Here are the calculated mean nearest-neighbour distance and density of 10 crystals that contain phosphorus. Method: PBEsol, run in VASP.

```json
[
  {"crystal": "NaP3", "structure": "R-3m", "mean nearest-neighbour distance (Å)": 2.23, "density (g/cm³)": 1.6},
  {"crystal": "Rb3Y2P3", "structure": "R-3m", "mean nearest-neighbour distance (Å)": 2.97, "density (g/cm³)": 2.6},
  {"crystal": "AlGa5P5N", "structure": "Cm", "mean nearest-neighbour distance (Å)": 2.22, "density (g/cm³)": 4.1},
  {"crystal": "Sc2InP3", "structure": "P-6m2", "mean nearest-neighbour distance (Å)": 2.66, "density (g/cm³)": 4.3},
  {"crystal": "AlGa6InAs2P6", "structure": "P1", "mean nearest-neighbour distance (Å)": 2.38, "density (g/cm³)": 4.3},
  {"crystal": "CdSnP2", "structure": "P3m1", "mean nearest-neighbour distance (Å)": 2.50, "density (g/cm³)": 4.8},
  {"crystal": "B2SbP", "structure": "R3m", "mean nearest-neighbour distance (Å)": 2.03, "density (g/cm³)": 4.9},
  {"crystal": "MgAg5P", "structure": "P4/mmm", "mean nearest-neighbour distance (Å)": 2.66, "density (g/cm³)": 8.1},
  {"crystal": "TaNb2P3", "structure": "Cc", "mean nearest-neighbour distance (Å)": 2.51, "density (g/cm³)": 8.2},
  {"crystal": "TaP", "structure": "rock salt", "mean nearest-neighbour distance (Å)": 2.51, "density (g/cm³)": 11.2}
]
```

Sorted by density, the crystals show no clear pattern in mean nearest-neighbour distance. Across the table, the density ranges from 1.6 g/cm³ for NaP3 to 11.2 g/cm³ for TaP.